The ionisation energy, band gap, surface energy and electron affinity shown here were calculated for 11 films with (100) faces that contain sulfur with GPAW 26.7.0 at the LDA level.

| crystal | crystal structure | film | ionisation energy (eV) | band gap (eV) | surface energy (J/m²) | electron affinity (eV) |
|---|---|---|---|---|---|---|
| Au4S3O3(100) | C2 | 17.1 Å | 6.0 | 0.22 | 1.231 | 5.8 |
| BeGaAgS3(100) | P-1 | 14.6 Å | 6.4 | 0.89 | 1.009 | 5.5 |
| Sc2SeS2(100) | I-4m2 | 3.8 Å | 6.1 | 1.43 | 0.656 | 4.7 |
| CuAsS(100) | Pnma | 5.6 Å | 4.7 | 0.34 | 0.625 | 4.4 |
| Ga2S3(100) | Imm2 | 9.1 Å | 6.2 | 1.87 | 0.622 | 4.3 |
| Zn3SeS2(100) | Imm2 | 7.6 Å | 6.1 | 2.26 | 0.598 | 3.8 |
| Cd2SeS(100) | Pmn2_1 | 6.2 Å | 6.1 | 1.79 | 0.467 | 4.3 |
| LiAgS(100) | Cmcm | 4.5 Å | 5.7 | 2.26 | 0.432 | 3.5 |
| NaAg2SbS4(100) | I-42m | 12.1 Å | 5.6 | 0.93 | 0.429 | 4.7 |
| Li2Bi2Se3S(100) | Imm2 | 8.4 Å | 5.0 | 0.64 | 0.418 | 4.4 |
| CaMoS2Cl(100) | I-4m2 | 7.6 Å | 5.3 | 0.21 | 0.413 | 5.1 |

Crystals with larger electron affinities mostly have smaller band gaps. The trend does not always hold. BeGaAgS3(100) has a larger electron affinity than CuAsS(100) (5.5 eV against 4.4 eV), yet its band gap is larger: 0.89 eV compared with 0.34 eV. Sc2SeS2(100) and Li2Bi2Se3S(100) also run against the trend. The electron affinity of Sc2SeS2(100) is larger (4.7 eV against 4.4 eV), but the band gap of Sc2SeS2(100), 1.43 eV, is larger than the 0.64 eV found for Li2Bi2Se3S(100). The electron affinity ranges from 3.5 eV for LiAgS(100) to 5.8 eV for Au4S3O3(100).